## The maximum atomic spin moment, elastic constant C33 and transverse speed of sound of crystals that contain strontium from calculation

Below are the maximum atomic spin moment, elastic constant C33 and transverse speed of sound of 9 crystals that contain strontium, obtained from r2SCAN calculations in the unnamed plane-wave code.

| crystal | structure | max. spin moment of an atom (μB) | C33 (GPa) | transverse speed of sound (km/s) |
|---|---|---|---|---|
| Sr2LiRuO6 | I4/m | 0.6 | 125.1 | 2.69 |
| BaSrMn2F12 | R-3m | 2.6 | 138.0 | 2.50 |
| SrMnTeO6 | P312 | 2.6 | 126.2 | 3.27 |
| SrVNiAs2 | I-4m2 | 1.5 | 84.7 | 2.34 |
| Sr3Zr2RuO9 | P-3m1 | 1.1 | 259.7 | 3.72 |
| SrMnWO6 | P312 | 2.6 | 119.7 | 2.91 |
| SrMnSeO6 | P312 | 2.6 | 147.9 | 3.55 |
| SrMnSO6 | P312 | 2.6 | 170.8 | 3.92 |
| Sr3Ti2RuO9 | P-3m1 | 1.1 | 327.6 | 4.40 |

Crystals with a higher elastic constant C33 tend to have a higher transverse speed of sound as well. The trend does not hold for BaSrMn2F12 relative to SrMnWO6. The elastic constant C33 is higher for BaSrMn2F12 (138.0 GPa) than for SrMnWO6 (119.7 GPa), while the transverse speed of sound is lower for BaSrMn2F12 (2.50 km/s) than for SrMnWO6 (2.91 km/s). No crystal in the table exceeds Sr3Ti2RuO9 in transverse speed of sound, at 4.40 km/s, and none falls below SrVNiAs2, at 2.34 km/s. The crystals SrMnSO6 3.92 km/s, SrMnSeO6 3.55 km/s, SrMnTeO6 3.27 km/s differ only in one element, taken from successive rows of the same group, and their transverse speed of sound decreases throughout.